The table below lists the gap between filled and empty levels and outward shift of the neighbours of 10 point defects in crystals that contain tin, which I calculated with r2SCAN in the unnamed code.

| crystal | crystal structure | defect | gap between filled and empty levels (eV) | mean outward shift of neighbours (Å) |
|---|---|---|---|---|
| Ba2GaSnP | P2_1/m | Ga vacancy, cell of 29 atoms | 0.0 | −1.906 |
| SnPbTeS | R3m | Te vacancy, cell of 27 atoms | 0.0 | −0.173 |
| SiGe2Sn | P-4m2 | Ge-on-Sn antisite, cell of 32 atoms | 0.3 | −0.131 |
| Cu2HgSnSe4 | I-42m | Cu vacancy, cell of 31 atoms | 0.0 | −0.069 |
| Cd2Sn2AsP3 | C2 | As-on-Cd antisite, cell of 32 atoms | 0.0 | −0.051 |
| Hf2SiSnO8 | I-4m2 | Hf-on-Sn antisite, cell of 48 atoms | 4.3 | 0.003 |
| Si7SnC8 | Pm | C vacancy (site 6 of 8), cell of 31 atoms | 0.0 | 0.009 |
| ZnSnAsP | Cc | P vacancy, cell of 31 atoms | 0.0 | 0.064 |
| Si2Ge3Sn | P3m1 | Sn-on-Ge antisite (site 1 of 6), cell of 48 atoms | 0.0 | 0.116 |
| CdSnAs2 | P-4m2 | Cd-on-As antisite, cell of 32 atoms | 0.0 | 0.198 |

The Cd-on-As antisite in CdSnAs2 has the largest outward shift of the neighbours in the table, at 0.198 Å, while the smallest outward shift of the neighbours, −1.906 Å, belongs to the Ga vacancy in Ba2GaSnP. In this table I see no clear relation between the outward shift of the neighbours and the gap between filled and empty levels. Averaged over the 3 crystals that contain phosphorus, the outward shift of the neighbours is −0.631 Å. For the remaining crystals, the mean is −0.007 Å.